The table covers 7 crystals of space group Pnnm. Its columns give the density of states near the Fermi level, lattice parameter c and lattice parameter b, computed with PBEsol in the unnamed plane-wave code.

```
crystal,DOS within 0.2 eV of the Fermi level (states/eV per atom),c (Å),b (Å)
NiSe2,0.59,3.63,5.878
Hf2CN,0.33,3.17,5.487
HfMoN2,0.42,2.97,5.742
NiSb2,0.41,3.83,6.274
Zr2CN,0.38,3.21,5.559
Ta2C,0.29,3.05,5.468
TiMoN2,0.39,2.84,5.542
```

NiSe2 has the highest density of states near the Fermi level in the table, at 0.59 states/eV per atom. Ta2C has the lowest density of states near the Fermi level, at 0.29 states/eV per atom. Compare the lattice parameter b with the density of states near the Fermi level. In most cases the crystal whose lattice parameter b is larger also has the higher density of states near the Fermi level. NiSb2 and NiSe2 break the pattern. With 6.274 Å against 5.878 Å, NiSb2 has the larger lattice parameter b. Its density of states near the Fermi level of 0.41 states/eV per atom is lower than the 0.59 states/eV per atom of NiSe2.